Take 13 crystals that contain nitrogen. Their minimum direct gap and effective hole mass were worked out with LDA in CP2K 2026.2, and that is what the table shows. All crystal structures had been relaxed with PBEsol before these calculations were run. Keep in mind that the mean atomic mass is fixed by the formula and isn't calculated. Calculations like these can't show whether every one of these crystals can be made, and some are known only on paper.

```
crystal       structure  minimum direct gap (eV)  mean atomic mass (u)  hole mass (mₑ)
Sc2AlGaN4            Cm                     1.40                  30.3           0.436
YAlGa2N4          P-42m                     2.23                  38.9           1.202
ScAlGa2In2N6         Cm                     1.47                  43.8           1.145
ScAlGa2N4         P-42m                     2.92                  33.4           1.585
Sc3Al2InN6           Cm                     1.92                  32.3           0.502
YScAl2N4           Pmm2                     0.79                  30.5           0.423
Zr3N2O3          Cmc2_1                     2.79                  43.7           1.713
Sc6AlInN8         P-42m                     2.14                  32.7           2.875
Al2GaB2N5           R3m                     3.65                  21.5           0.709
YSc2Ga3N6            Cm                     1.45                  39.3           0.718
YSc3Al2N6          C2/m                     0.35                  30.1           0.348
SiGe5N8              Pm                     2.51                  35.9           1.494
Al2InN3          Cmc2_1                     2.34                  35.1           0.570
```

The effective hole mass and the minimum direct gap go the same way on the whole, in that the larger the one, the larger the other, as a rule rather than without fail. Compare Sc6AlInN8 with Al2GaB2N5. The effective hole mass is larger for Sc6AlInN8 (2.875 mₑ against 0.709 mₑ), but the minimum direct gap of Sc6AlInN8 is smaller (2.14 eV against 3.65 eV). If you split the table, the 8 crystals that contain scandium come to a mean minimum direct gap of 1.55 eV, and the rest to 2.70 eV.